# Density, Young's modulus and bulk modulus across a set of crystals that contain sodium

This table collects calculated values for 21 crystals that contain sodium. The properties shown are density, Young's modulus and bulk modulus, and every value comes from MACE-MPA-0 calculations in MACE 0.3.16.

```
crystal	structure	density (g/cm³)	Young's modulus (GPa)	bulk modulus (GPa)
Na3TaNb2O9	P-3m1	5.015	248.16	180
Na4Ta2NbBiO12	I4/mmm	5.944	225.82	158
NaLaTi2O6	Pmm2	4.898	185.50	144
NaLiTi2O4	C2/m	3.826	171.00	132
NaLiMn2O4	P2/m	3.956	150.03	104
Na2Ga2Si3GeO12	P1	3.969	149.33	107
Na2LaLuO4	I-4m2	5.955	117.92	93
Na4MgZnSi2O8	P1	2.884	91.00	72
NaLi3Cu4O4	Imm2	3.829	71.74	57
K2NaCrF6	Fm-3m	2.902	63.48	40
NaAgGeO3	Pmm2	4.662	58.17	56
Na4SeSO8	F222	2.796	51.51	38
Na4ZnCdFe2As4	I-42m	4.618	49.46	32
Na4Bi3SbSe8	R-3m	5.604	48.24	34
NaTi2AsC	P4mm	3.432	42.25	59
Na6CuAuO4	Cmmm	3.568	40.50	38
NaH	rock salt	1.387	39.92	23
Na5InGe2	P2_1/m	2.746	25.16	19
NaGa2AgTe4	I-4	4.827	24.93	28
CsNaCd8As6	Pmmm	5.618	16.22	24
CsNaCd8Sb6	Pmmm	5.775	9.26	21
```

Among these crystals, the Young's modulus is highest for Na3TaNb2O9, where it reaches 248.16 GPa. It is lowest for CsNaCd8Sb6, at 9.26 GPa. The bulk modulus and the Young's modulus tend to go together here. In most cases, a crystal whose bulk modulus is higher also has a Young's modulus that is higher, although there can be exceptions. One exception is given by NaTi2AsC and K2NaCrF6, with values of bulk modulus of 59 GPa and 40 GPa and values of Young's modulus of 42.25 GPa and 63.48 GPa. Here the crystal with the higher bulk modulus, NaTi2AsC, has the lower Young's modulus. A second exception appears when we compare Na6CuAuO4 with Na4ZnCdFe2As4. The bulk modulus of Na6CuAuO4 is 38 GPa, against 32 GPa for Na4ZnCdFe2As4, yet its Young's modulus of 40.50 GPa is lower than the 49.46 GPa of Na4ZnCdFe2As4. Taking the mean Young's modulus over the 12 crystals that contain oxygen gives 130.06 GPa. For the remaining crystals, the mean is 35.44 GPa.